The table lists the effective electron mass and band gap of 6 crystals that contain nitrogen. All values were calculated with r2SCAN in the unnamed code. Before these calculations, the structures had been relaxed with rVV10.

```
crystal	structure	electron mass (mₑ)	band gap (eV)
AlBN2	Amm2	0.45	3.1
AlB3N4	Amm2	0.94	3.0
Al2B2P3N	P-6m2	0.30	1.1
Ge2BrN	Pmn2_1	0.47	1.1
B2PN	C2/m	0.30	1.0
AlB3As2N2	Pmm2	0.52	0.5
```

In this table, knowing the band gap does not tell us much about the effective electron mass.